For 19 crystals that contain boron, the Young's modulus and volume per atom were calculated in GPAW at the PBEsol level and are listed in the table. Unlike the other columns, the mean atomic mass needs no calculation and follows from the formula.

| crystal | structure | Young's modulus (GPa) | volume per atom (Å³) | mean atomic mass (u) |
|---|---|---|---|---|
| InBSb2 | P-4m2 | 72.39 | 25.13 | 92.3 |
| Ga2BSb3 | P3m1 | 93.81 | 24.83 | 85.9 |
| GaBSbAs | R3m | 139.93 | 20.36 | 69.3 |
| In2BP3 | I-4m2 | 105.78 | 20.01 | 55.6 |
| VBS4 | I-4 | 29.75 | 19.31 | 31.7 |
| InBAsP | R3m | 115.65 | 19.15 | 57.9 |
| Al3BP4 | P-43m | 144.87 | 18.04 | 27.0 |
| AlB2As3 | Imm2 | 187.05 | 16.40 | 45.6 |
| AlBP2 | P-4m2 | 183.53 | 15.74 | 24.9 |
| AlB3P4 | P-43m | 244.12 | 13.70 | 22.9 |
| B4SbAsP2 | Pmm2 | 294.36 | 13.45 | 37.7 |
| YB2 | P6/mmm | 372.36 | 11.80 | 36.8 |
| BP | wurtzite | 371.52 | 11.57 | 20.9 |
| TaNbB2 | Amm2 | 531.50 | 11.14 | 73.9 |
| BaB6 | Pm-3m | 310.39 | 10.96 | 28.9 |
| YB2C2 | P4/mbm | 325.88 | 9.92 | 26.9 |
| ScTi2B6 | R-3m | 562.90 | 8.83 | 22.8 |
| AlBN2 | P-4m2 | 433.94 | 8.08 | 16.5 |
| VB2 | P6/mmm | 592.65 | 7.72 | 24.2 |

Of all entries, VB2 reaches the highest Young's modulus with 592.65 GPa, while VBS4 stays at 29.75 GPa, the lowest value listed. There is a general tendency for the Young's modulus to be lower in crystals where the volume per atom is larger. The tendency does not hold for YB2 and BaB6. With a volume per atom of 11.80 Å³ against 10.96 Å³, YB2 still has a Young's modulus of 372.36 GPa, which is higher than the 310.39 GPa of BaB6. The same happens for Ga2BSb3 compared with VBS4. With 24.83 Å³ against 19.31 Å³, Ga2BSb3 has the larger volume per atom of the two, while its Young's modulus (93.81 GPa) is higher than that of VBS4 (29.75 GPa). Among the 3 crystals that contain indium, the Young's modulus averages 97.94 GPa. The other crystals average 301.16 GPa.